The table summarizes PBE results from VASP 6.6.1 for the density, formation energy, density of states near the Fermi level and volume per atom of 6 crystals of space group Cm that contain platinum.

```json
[
  {"crystal": "PtGeSb2TeSe4", "density (g/cm³)": 6.65, "formation energy (eV/atom)": -0.132, "DOS within 0.2 eV of the Fermi level (states/eV per atom)": 0.45, "volume per atom (Å³)": 26.50},
  {"crystal": "Pt2Pb3SeS4", "density (g/cm³)": 8.79, "formation energy (eV/atom)": -0.270, "DOS within 0.2 eV of the Fermi level (states/eV per atom)": 0.40, "volume per atom (Å³)": 23.02},
  {"crystal": "InPtRuSb", "density (g/cm³)": 11.22, "formation energy (eV/atom)": -0.187, "DOS within 0.2 eV of the Fermi level (states/eV per atom)": 0.48, "volume per atom (Å³)": 19.71},
  {"crystal": "Al2CuPt", "density (g/cm³)": 9.04, "formation energy (eV/atom)": -0.588, "DOS within 0.2 eV of the Fermi level (states/eV per atom)": 0.26, "volume per atom (Å³)": 14.36},
  {"crystal": "Cu3AgPt", "density (g/cm³)": 11.75, "formation energy (eV/atom)": -0.014, "DOS within 0.2 eV of the Fermi level (states/eV per atom)": 0.34, "volume per atom (Å³)": 13.95},
  {"crystal": "Cu4AgPt", "density (g/cm³)": 11.30, "formation energy (eV/atom)": -0.015, "DOS within 0.2 eV of the Fermi level (states/eV per atom)": 0.32, "volume per atom (Å³)": 13.65}
]
```

In this set the density and the volume per atom pull in opposite directions: where the density is higher, the volume per atom is mostly smaller. InPtRuSb does not fit this tendency: its density is higher than that of Al2CuPt (11.22 g/cm³ against 9.04 g/cm³), yet its volume per atom is larger (19.71 Å³ against 14.36 Å³). Although the atoms of InPtRuSb take up more room than those of Al2CuPt, InPtRuSb is denser. Its mean atomic mass of 133.18 u, compared with 78.15 u for Al2CuPt, explains this fully, because density is mean atomic mass over volume per atom.